I ran PBE calculations in Quantum ESPRESSO for 8 crystals that contain arsenic, and the table gives their minimum direct gap and formation energy.

| crystal | minimum direct gap (eV) | formation energy (eV/atom) |
|---|---|---|
| Al3Ga4As4P3 (R3m) | 0.954 | -0.444 |
| Ca4AsPI2 (C2/m) | 1.673 | -1.478 |
| Al6AsP5 (R3) | 2.196 | -0.605 |
| Al4SbAsP2 (Cm) | 0.931 | -0.431 |
| TaAsO4 (Cmcm) | 1.846 | -2.016 |
| BaMg2As2 (P-3m1) | 1.349 | -0.954 |
| AlGa5As6 (Cm) | 0.354 | -0.359 |
| ScAsO4 (I-4) | 4.507 | -2.119 |

Of the crystals in the table, AlGa5As6 has the highest formation energy, at -0.359 eV/atom, and ScAsO4 has the lowest formation energy, at -2.119 eV/atom. Crystals with a larger minimum direct gap mostly have a lower formation energy. The tendency does not hold for Al6AsP5 and Ca4AsPI2. With 2.196 eV against 1.673 eV, Al6AsP5 has the larger minimum direct gap, but its formation energy, -0.605 eV/atom, is higher than that of Ca4AsPI2, -1.478 eV/atom.